### Results for crystals of space group P3m1: density of states near the Fermi level, density and volume per atom

Listed are 15 crystals of space group P3m1 with their density of states near the Fermi level, density and volume per atom, as calculated in GPAW 26.7.0 with PW91. Volumes from PW91 are usually slightly larger than measured ones, which makes the densities slightly too low.

\begin{tabular}{lrrr}
\hline
crystal & DOS within 0.2 eV of the Fermi level (states/eV per atom) & density (g/cm³) & volume per atom (Å³) \\
\hline
Si2SnC5 & 0.1 & 4.4 & 11.08 \\
Ge3Sn & 0.2 & 5.2 & 26.83 \\
HfNbCN & 0.2 & 10.7 & 11.52 \\
HfTaCN & 0.2 & 13.9 & 11.53 \\
Si2SnPb5 & 0.3 & 7.0 & 35.96 \\
Ge3C & 0.3 & 4.9 & 19.36 \\
TaSiC2 & 0.3 & 7.8 & 12.44 \\
ZrHfCN & 0.3 & 9.9 & 12.39 \\
Zr3TaAl2C2 & 0.4 & 6.7 & 16.52 \\
CoNiRuSi6 & 0.4 & 5.2 & 13.87 \\
NbSiC2 & 0.4 & 4.9 & 12.39 \\
CuAuSnBi & 0.4 & 10.6 & 22.99 \\
NbWMo & 0.5 & 12.5 & 16.53 \\
Cr2SeS & 0.7 & 4.0 & 22.59 \\
Ni2SeS & 1.0 & 5.4 & 17.50 \\
\hline
\end{tabular}

No clear relation between volume per atom and density was found in this table. For each crystal, the mean atomic mass in u was divided by the volume per atom in Å³. Multiplying the result by 1.6605 converted it to a density in g/cm³.